# Surface energy, electron affinity and mean nearest-neighbour distance across films that contain lead

Below are the surface energy, electron affinity and mean nearest-neighbour distance of 9 films that contain lead. None of these numbers are measured. They come from PBE calculations done in the unnamed plane-wave code.

| crystal | crystal structure | film | surface energy (J/m²) | electron affinity (eV) | mean nearest-neighbour distance (Å) |
|---|---|---|---|---|---|
| PbSe(001) | rock salt | 6.2 Å | 0.1 | 3.206 | 2.829 |
| SnPb4Te2S3(010) | I4mm | 6.2 Å | 0.1 | 3.272 | 2.812 |
| PbS(001) | rock salt | 18.1 Å | 0.2 | 3.345 | 2.788 |
| SnPb4Te2Se3(11-20) | R3m | 8.9 Å | 0.2 | 3.732 | 2.922 |
| Pb5Se3S2(110) | C2/m | 4.1 Å | 0.4 | 3.790 | 2.734 |
| SnPbTeS(11-20) | R3m | 11.0 Å | 0.3 | 3.916 | 2.766 |
| Si3PbC4(11-20) | P3m1 | 8.1 Å | 1.0 | 3.934 | 1.850 |
| Sn4PbTe4Se(100) | I4mm | 9.0 Å | 0.2 | 4.015 | 2.965 |
| SiGe2Pb3C6(10-10) | P31m | 5.2 Å | 0.7 | 4.345 | 1.885 |

In most cases, a crystal whose surface energy is higher has a mean nearest-neighbour distance that is smaller. Sn4PbTe4Se(100) goes against this. Its surface energy is higher than that of SnPb4Te2S3(010) (0.2 J/m² against 0.1 J/m²), yet its mean nearest-neighbour distance is larger (2.965 Å against 2.812 Å). The largest mean nearest-neighbour distance in the table belongs to Sn4PbTe4Se(100) (2.965 Å), and the smallest to Si3PbC4(11-20) (1.850 Å).